Computed change in volume per atom and distance to the site's neighbours of selected point defects in crystals that contain tantalum

For 9 point defects in crystals that contain tantalum, the change in volume per atom and distance to the site's neighbours were computed with PET-OMAD-S, using UPET. The results are given in the table.

| crystal | crystal structure | defect | change in volume (%) | mean distance to neighbours (Å) |
|---|---|---|---|---|
| TaSiC2 | P3m1 | V-doped, cell of 36 atoms | 0.2 | 1.9831 |
| TaNbVC3 | P3m1 | Ti-doped, cell of 24 atoms | -0.9 | 2.1761 |
| Ta2W3CN4 | P-6m2 | O-doped, cell of 40 atoms | -0.3 | 2.2269 |
| Ta5NbC6 | Pmmm | 10% Mo | -0.5 | 2.2323 |
| TaCu3S4 | P-43m | 16.7% Zn | 0.5 | 2.3870 |
| TaPt4MoSi6 | Pm | As-doped, cell of 24 atoms | 1.0 | 2.6463 |
| TiTaSiGe | Pmm2 | 25% Al | 0.2 | 2.8019 |
| Sr2TiTaO6 | P4/mmm | 12.5% Bi | 0.7 | 2.8161 |
| Ti3Ta2Si3 | Ama2 | 25% Sc | 1.9 | 3.0396 |

The change in volume per atom and the distance to the site's neighbours tend to go together in this table: a larger change in volume per atom usually comes with a larger distance to the site's neighbours. Compare V-doped TaSiC2 with Ta5NbC6 with 10% Mo. Although V-doped TaSiC2 has the larger change in volume per atom (0.2 % versus -0.5 %), its distance to the site's neighbours of 1.9831 Å is smaller than the 2.2323 Å of Ta5NbC6 with 10% Mo. Of the crystals in the table, 3 contain titanium. Their mean distance to the site's neighbours is 2.8859 Å, while the others average 2.2753 Å. Ti3Ta2Si3 with 25% Sc has the largest distance to the site's neighbours in the table (3.0396 Å), and V-doped TaSiC2 the smallest (1.9831 Å).